# Volume per atom, shear modulus and bulk modulus for a set of crystals that contain molybdenum

Calculations with SevenNet-0 in SevenNet 0.13.0 provided the volume per atom, shear modulus and bulk modulus of 10 crystals that contain molybdenum, which are summarized in the table below.

\begin{tabular}{lrrr}
\hline
crystal & volume per atom (Å³) & shear modulus (GPa) & bulk modulus (GPa) \\
\hline
TaW2Mo (P2/m) & 16.609 & 44.12 & 261.6 \\
Ti3Mo2 (R-3m) & 16.074 & 30.10 & 173.0 \\
ReMo3 (Pm-3n) & 15.831 & 77.35 & 311.7 \\
FeMo7 (Im-3m) & 15.462 & 16.88 & 247.3 \\
Mo2Si3Ge (Amm2) & 14.078 & 52.67 & 194.0 \\
WMoSi4 (P2) & 13.603 & 40.66 & 205.2 \\
TaW2MoC4 (Pmm2) & 10.863 & 126.73 & 352.8 \\
MoC (WC type) & 10.521 & 135.91 & 352.4 \\
HfW3Mo2N6 (C2/m) & 10.419 & 124.69 & 368.8 \\
CrMo5N6 (C2/m) & 9.973 & 118.66 & 328.5 \\
\hline
\end{tabular}

There is a general tendency for the volume per atom to be smaller in crystals whose shear modulus is higher. An exception is found in TaW2Mo and FeMo7. The shear modulus is 44.12 GPa for TaW2Mo and 16.88 GPa for FeMo7, so TaW2Mo has the higher shear modulus, while its volume per atom, 16.609 Å³, is larger than that of FeMo7, 15.462 Å³.

A further exception appears for ReMo3 and WMoSi4. Here ReMo3 has a higher shear modulus, 77.35 GPa compared with 40.66 GPa, but a volume per atom that is larger, 15.831 Å³ compared with 13.603 Å³. The volume per atom ranges from 9.973 Å³ for CrMo5N6 to 16.609 Å³ for TaW2Mo.